We calculated the volume per atom and elastic constant C44 of 7 crystals that contain cobalt with PBE, using GPAW, and collected the results in the table below. Measured volumes are usually a bit smaller than those from PBE, so its densities run slightly low.

<table>
<tr><th>crystal</th><th>volume per atom (Å³)</th><th>C44 (GPa)</th></tr>
<tr><td>YCoCuP2 (I-4m2)</td><td>14.470</td><td>88</td></tr>
<tr><td>TaCo2Ru (P4/mmm)</td><td>13.016</td><td>174</td></tr>
<tr><td>CoPdSi (half-Heusler)</td><td>13.967</td><td>44</td></tr>
<tr><td>CoCu2 (fluorite)</td><td>14.194</td><td>6</td></tr>
<tr><td>AlFeCo2 (P4/mmm)</td><td>11.710</td><td>138</td></tr>
<tr><td>Ga2CoRu (P4/mmm)</td><td>13.035</td><td>99</td></tr>
<tr><td>Al2CoCu (Heusler)</td><td>12.487</td><td>110</td></tr>
</table>

The elastic constant C44 mostly goes down as the volume per atom goes up. Compare YCoCuP2 and CoPdSi. The volume per atom is 14.470 Å³ for YCoCuP2 and 13.967 Å³ for CoPdSi, so YCoCuP2 has the larger volume per atom. Still, its elastic constant C44 of 88 GPa is higher than the 44 GPa of CoPdSi. YCoCuP2 has the largest volume per atom in the table, at 14.470 Å³. AlFeCo2 has the smallest volume per atom, at 11.710 Å³. The volume per atom of TaCo2Ru (13.016 Å³) is close to that of Ga2CoRu (13.035 Å³). Their elastic constant C44, however, differs clearly, at 174 GPa against 99 GPa.